This memo collects calculated formation energy and band gap for 15 crystals of space group P-3m1. The calculations were run with optB88-vdW in SIESTA 5.4.2. Unlike the other columns, the mean atomic mass comes from the formula alone, not from the calculations.

```json
[
  {"crystal": "TaMo3N4", "formation energy (eV/atom)": -0.92, "mean atomic mass (u)": 66, "band gap (eV)": 0.0},
  {"crystal": "Sc2Ge2Te5", "formation energy (eV/atom)": -0.75, "mean atomic mass (u)": 97, "band gap (eV)": 0.7},
  {"crystal": "TaPtSe4", "formation energy (eV/atom)": -0.54, "mean atomic mass (u)": 115, "band gap (eV)": 0.0},
  {"crystal": "Al2InN3", "formation energy (eV/atom)": -0.94, "mean atomic mass (u)": 35, "band gap (eV)": 2.1},
  {"crystal": "SnSiO4", "formation energy (eV/atom)": -1.70, "mean atomic mass (u)": 35, "band gap (eV)": 1.0},
  {"crystal": "Re2MoO9", "formation energy (eV/atom)": -2.00, "mean atomic mass (u)": 51, "band gap (eV)": 0.0},
  {"crystal": "W2MoO9", "formation energy (eV/atom)": -2.29, "mean atomic mass (u)": 51, "band gap (eV)": 0.2},
  {"crystal": "ZrSiO4", "formation energy (eV/atom)": -2.91, "mean atomic mass (u)": 31, "band gap (eV)": 3.9},
  {"crystal": "SiGeO4", "formation energy (eV/atom)": -1.96, "mean atomic mass (u)": 27, "band gap (eV)": 3.0},
  {"crystal": "Ga2Ge2Se5", "formation energy (eV/atom)": -0.40, "mean atomic mass (u)": 76, "band gap (eV)": 0.0},
  {"crystal": "Sc4GeTe7", "formation energy (eV/atom)": -1.08, "mean atomic mass (u)": 95, "band gap (eV)": 0.6},
  {"crystal": "Ga2Ge2S5", "formation energy (eV/atom)": -0.67, "mean atomic mass (u)": 49, "band gap (eV)": 0.0},
  {"crystal": "Sc2InN3", "formation energy (eV/atom)": -1.58, "mean atomic mass (u)": 41, "band gap (eV)": 1.1},
  {"crystal": "Y3Zn2Tl", "formation energy (eV/atom)": -0.38, "mean atomic mass (u)": 100, "band gap (eV)": 0.0},
  {"crystal": "Ga2Ge2Te5", "formation energy (eV/atom)": -0.17, "mean atomic mass (u)": 103, "band gap (eV)": 0.0}
]
```

The highest formation energy in the table belongs to Ga2Ge2Te5 (-0.17 eV/atom), and the lowest belongs to ZrSiO4 (-2.91 eV/atom). The formation energy and the mean atomic mass mostly move in the same direction. A crystal with a higher formation energy usually also has a higher mean atomic mass. One exception: Al2InN3 has a higher formation energy than Re2MoO9 (-0.94 eV/atom against -2.00 eV/atom), while the mean atomic mass of Al2InN3 is lower (35 u against 51 u).